For this report, the surface energy and mean nearest-neighbour distance of 13 films with (0001) faces were calculated with PET-MAD-S 1.6 using UPET 0.3.1, and the results are collected in the following table.

```
crystal         crystal structure    film  surface energy (J/m²)  mean nearest-neighbour distance (Å)
CO2(0001)                  P3_221   7.7 Å                  -0.87                               1.3256
Nb2WMo2(0001)                R-3m  13.8 Å                   3.23                               2.6735
CuAu2(0001)                 P-3m1   6.7 Å                   0.71                               2.6422
Ti3Sn(0001)              P6_3/mmc   4.7 Å                   1.66                               2.7737
TaSi2(0001)                P6_222  19.8 Å                   2.28                               2.5584
Hf3Sb(0001)              P6_3/mmc  10.3 Å                   1.55                               3.0436
HfC(0001)                P6_3/mmc   9.3 Å                   1.79                               2.2227
Ge3N4(0001)                P6_3/m   7.8 Å                   2.27                               1.7888
YAl3(0001)               P6_3/mmc   4.6 Å                   1.29                               2.7945
Ga2O3(0001)                  R-3c   9.0 Å                   1.21                               1.8718
BaMo3Te3(0001)             P6_3/m   4.6 Å                   0.76                               2.7731
Sn3N4(0001)                P6_3/m   5.2 Å                   1.73                               2.0004
Fe2S3(0001)                  R-3c   4.6 Å                   1.01                               2.1145
```

Comparing the surface energy with the mean nearest-neighbour distance, no clear relation between the two can be seen for these crystals. A useful comparison is between TaSi2(0001) and Ge3N4(0001): their surface energy is very similar at 2.28 J/m² and 2.27 J/m², while their mean nearest-neighbour distance is clearly different at 2.5584 Å and 1.7888 Å. The two ends of the range of surface energy are Nb2WMo2(0001), with the highest surface energy of 3.23 J/m², and CO2(0001), with the lowest surface energy of -0.87 J/m².